For 13 crystals of space group P4/mmm that contain cobalt, we collect here the mean nearest-neighbour distance and Young's modulus as obtained from MEAM calculations carried out in LAMMPS.

| crystal | mean nearest-neighbour distance (Å) | Young's modulus (GPa) |
|---|---|---|
| CoCu | 2.5341 | 206.71 |
| MnFe2CoNi8 | 2.5055 | 224.73 |
| CrFe2CoNi8 | 2.5055 | 219.90 |
| CoNi | 2.4971 | 251.35 |
| MnFeCoNi5 | 2.4963 | 198.45 |
| MnFe6Co | 2.4751 | 211.72 |
| Fe3CoNi2 | 2.4738 | 177.50 |
| MnFe5CoNi | 2.4727 | 183.59 |
| Fe3Co2Ni | 2.4658 | 177.92 |
| Mn2FeCo | 2.4627 | 147.56 |
| Fe7Co4Ni3 | 2.4627 | 167.26 |
| Mn4FeCo3 | 2.4507 | 112.70 |
| MnFeCo2 | 2.4468 | 154.87 |

In most cases, a crystal with a larger mean nearest-neighbour distance than another also has a higher Young's modulus. Among the departures from this tendency is CoCu. Its mean nearest-neighbour distance of 2.5341 Å exceeds the 2.4971 Å of CoNi, whereas its Young's modulus (206.71 GPa) is lower than the 251.35 GPa found for CoNi. Among these crystals, CoCu has the largest mean nearest-neighbour distance, at 2.5341 Å, while MnFeCo2 has the smallest, at 2.4468 Å.